**Table of computed elastic constant C13 and density for crystals of two elements**

For 8 crystals of two elements, the table reports the elastic constant C13 and density. All entries come from PBEsol calculations that we run in SIESTA 5.4.2.

```
crystal  structure  C13 (GPa)  density (g/cm³)
Li2F     CdI2 type       -0.5              1.5
Na3As     P6_3/mmc        6.0              2.4
GeS2         I-42d       25.1              3.2
Li3Bi     P6_3/mmc        0.3              4.6
Y2C           R-3m       22.4              4.7
Al3Mo       I4/mmm       83.7              4.9
HfO2      P4_2/nmc       76.9             10.7
TaN        WC type      159.4             15.2
```

The density ranges from 1.5 g/cm³ for Li2F to 15.2 g/cm³ for TaN. A higher elastic constant C13 mostly goes with a higher density in this set. One exception is Na3As: its elastic constant C13 is higher than that of Li3Bi (6.0 GPa against 0.3 GPa), yet its density is lower (2.4 g/cm³ against 4.6 g/cm³).